This step of the workflow collects the volume per atom and Fermi velocity of 9 crystals that contain tungsten, each calculated with rev-vdW-DF2 using CP2K 2026.2.

| crystal | structure | volume per atom (Å³) | mean Fermi velocity (×10⁵ m/s) |
|---|---|---|---|
| NbW2 | I4/mmm | 16.566 | 8.193 |
| TaW2Mo | F-43m | 16.223 | 7.530 |
| TaWN2 | Pmm2 | 10.458 | 5.098 |
| WAs | I4_1md | 16.523 | 3.969 |
| WN | I4/mmm | 11.756 | 3.834 |
| AgW3 | P2/m | 16.243 | 3.804 |
| AgW | CsCl type | 16.531 | 3.802 |
| TiTaW2 | Cmm2 | 16.500 | 3.640 |
| WC | wurtzite | 12.495 | 3.422 |

The largest volume per atom in the table belongs to NbW2 (16.566 Å³), and the smallest to TaWN2 (10.458 Å³). The values in the table do not show any clear tendency linking the volume per atom with the Fermi velocity. Compare NbW2 and TiTaW2: the volume per atom is nearly equal (16.566 Å³ and 16.500 Å³), yet the Fermi velocity differs clearly (8.193 ×10⁵ m/s and 3.640 ×10⁵ m/s).